The table below lists the formation energy, Young's modulus, mean nearest-neighbour distance and Poisson's ratio of 9 crystals of space group Pm that contain sulfur, all calculated with PET-OMat-S+D3(BJ) in UPET.

| crystal | formation energy (eV/atom) | Young's modulus (GPa) | mean nearest-neighbour distance (Å) | Poisson's ratio |
|---|---|---|---|---|
| Hf2TeSeS2 | -1.381 | 60 | 2.6107 | 0.20 |
| TaReS4 | -0.982 | 107 | 2.4054 | 0.23 |
| W3MoTe2Se3S3 | -0.583 | 81 | 2.4914 | 0.25 |
| Sr2AlIn3S8 | -1.261 | 53 | 2.4671 | 0.27 |
| HfSn3Se5S3 | -0.675 | 45 | 2.6263 | 0.28 |
| TiSn3Se5S3 | -0.596 | 48 | 2.5908 | 0.28 |
| ZrSn3Se5S3 | -0.670 | 47 | 2.6296 | 0.28 |
| Bi4Sb4Te3Se3S6 | -0.283 | 44 | 2.8064 | 0.29 |
| Mn3HgSeS3 | -0.480 | 40 | 2.4392 | 0.38 |

Of all the crystals listed, Bi4Sb4Te3Se3S6 has the highest formation energy (-0.283 eV/atom) and Hf2TeSeS2 the lowest (-1.381 eV/atom). On the whole, crystals with a higher formation energy also have a higher Poisson's ratio, though the pattern is not without exceptions. One exception is W3MoTe2Se3S3 compared with HfSn3Se5S3. Although the formation energy of W3MoTe2Se3S3 is higher, at -0.583 eV/atom against -0.675 eV/atom, its Poisson's ratio of 0.25 is lower than the 0.28 of HfSn3Se5S3. Consider the series TiSn3Se5S3 -0.596 eV/atom, ZrSn3Se5S3 -0.670 eV/atom, HfSn3Se5S3 -0.675 eV/atom. Only one element changes, moving down its group, and each step brings a smaller value of the formation energy.